**Crystals that contain ruthenium: Drude plasma energy, volume per atom and product of resistivity and mean free path**

The table lists Drude plasma energy, volume per atom and product of resistivity and mean free path for 9 crystals that contain ruthenium. All values were calculated with PBE in VASP.

```
crystal            Drude plasma energy (eV)  volume per atom (Å³)  resistivity × mean free path (×10⁻¹⁶ Ω m²)
AlRu2Mo (Heusler)                     3.667                 14.29                                       10.51
TaCoPtRu (P4mm)                       4.080                 14.57                                        9.65
ZrHfRu2 (Heusler)                     4.151                 17.25                                       20.44
TiNbRu2 (P4/mmm)                      4.691                 15.23                                        9.79
NiCu2Ru (R3m)                         5.547                 12.34                                        7.45
NiPtRu2 (P-6m2)                       5.612                 13.65                                        6.77
Al4CuRu (I422)                        5.695                 15.47                                        9.78
NiRu5 (P-6m2)                         6.857                 13.38                                        5.62
IrRu (P4/nmm)                         9.231                 14.15                                        4.31
```

Sort the rows by volume per atom, and the product of resistivity and mean free path mostly rises along with it. One exception is IrRu. Its volume per atom is larger than that of NiCu2Ru, 14.15 Å³ against 12.34 Å³. Yet its product of resistivity and mean free path is smaller, 4.31 ×10⁻¹⁶ Ω m² against 7.45 ×10⁻¹⁶ Ω m². No crystal in the table exceeds ZrHfRu2 in volume per atom, at 17.25 Å³. None falls below NiCu2Ru, at 12.34 Å³.